Data set on crystals of four elements: minimum direct gaps

This section reports the minimum direct gaps of 14 crystals of four elements. The values were calculated with SIESTA 5.4.2, using WC. All structures were relaxed beforehand with PBE, and these geometries were kept for the present calculations. The mean atomic mass listed for each crystal is fixed by its formula rather than computed.

```
crystal,mean atomic mass (u),minimum direct gap (eV)
Bi4PClO4 (C2/m),96.6,0.339
BaSrHf2O6 (P4/mmm),67.8,3.563
Mg2ZrTiO6 (I4/m),28.4,2.517
LaNbSi2O8 (I-4m2),34.7,2.243
Al2Ga3InN6 (P3m1),38.5,0.933
Al6GaAs6P (Imm2),50.9,1.366
Na2TaNbO6 (Pmm2),41.6,1.986
SrSc2HfO6 (R32),45.2,2.845
Al3Ga2InN6 (P3m1),34.9,1.121
Sr2ZrTiO6 (I4/m),41.0,2.557
SrTi2PbO6 (P4/mmm),48.7,1.954
AlGaCu2O4 (P-3m1),36.0,1.885
ZrHfSi2O8 (C2/m),37.8,1.385
YAl3Ga2N6 (P3m1),32.8,2.229
```

The minimum direct gaps range from 0.339 eV for Bi4PClO4 to 3.563 eV for BaSrHf2O6. No clear relation between mean atomic mass and minimum direct gap is apparent in this table. Separating the 4 crystals that contain strontium from the others gives mean minimum direct gaps of 2.730 eV and 1.600 eV, respectively.